The following table gives calculated values for the lattice parameter a and formation energy of 9 crystals of space group P-43m. All values come from PBE+D3(BJ) calculations performed in CP2K.

| crystal | a (Å) | formation energy (eV/atom) |
|---|---|---|
| In4As3P | 6.0803 | −0.18 |
| Al4Sb3P | 5.9836 | −0.17 |
| KLi7O4 | 4.9051 | −1.65 |
| Ga4AsP3 | 5.5214 | −0.41 |
| Li7AgO4 | 4.7960 | −1.61 |
| NaLi7O4 | 4.7161 | −1.82 |
| Ca4GeBr4 | 6.7984 | −1.44 |
| In4SbP3 | 6.0707 | −0.10 |
| Ga4As3P | 5.6380 | −0.34 |

As a rule, those crystals whose formation energy is higher also have a lattice parameter a that is larger. An exception is Al4Sb3P compared with Ca4GeBr4. Its formation energy is higher: −0.17 eV/atom versus −1.44 eV/atom. Its lattice parameter a is smaller: 5.9836 Å versus 6.7984 Å. Splitting the table into the 5 crystals that contain phosphorus and the remainder gives mean formation energies of −0.24 eV/atom and −1.63 eV/atom, respectively. The formation energy ranges from −1.82 eV/atom for NaLi7O4 to −0.10 eV/atom for In4SbP3.